**Crystals that contain arsenic: band gaps**

For 10 crystals that contain arsenic, the band gaps given below were calculated at the PBEsol level using GPAW. The mean atomic mass is not a calculated result but follows directly from the chemical formula.

| crystal | band gap (eV) | mean atomic mass (u) |
|---|---|---|
| AuSiAs (half-Heusler) | 0.00 | 100 |
| AlInAs2 (R3m) | 0.53 | 73 |
| Ca3TaAs2C (P-6m2) | 0.00 | 66 |
| K4HgAsP (R3m) | 0.85 | 66 |
| SbAs4P3 (R3m) | 0.00 | 64 |
| CaFe2As2 (I4/mmm) | 0.00 | 60 |
| B3SbAs2 (P3m1) | 0.63 | 51 |
| CsZnAs3O6 (R3) | 2.84 | 47 |
| Al8AsP7 (P3m1) | 1.69 | 32 |
| B3AsO6 (C2) | 4.60 | 20 |

As a rule, though not without exception, the crystals with a higher mean atomic mass show a smaller band gap. The tendency does not hold for AlInAs2 and SbAs4P3. Although AlInAs2 has a higher mean atomic mass (73 u, against 64 u for SbAs4P3), its band gap of 0.53 eV is larger than the 0.00 eV of SbAs4P3. Measured band gaps are usually larger than those calculated with PBEsol.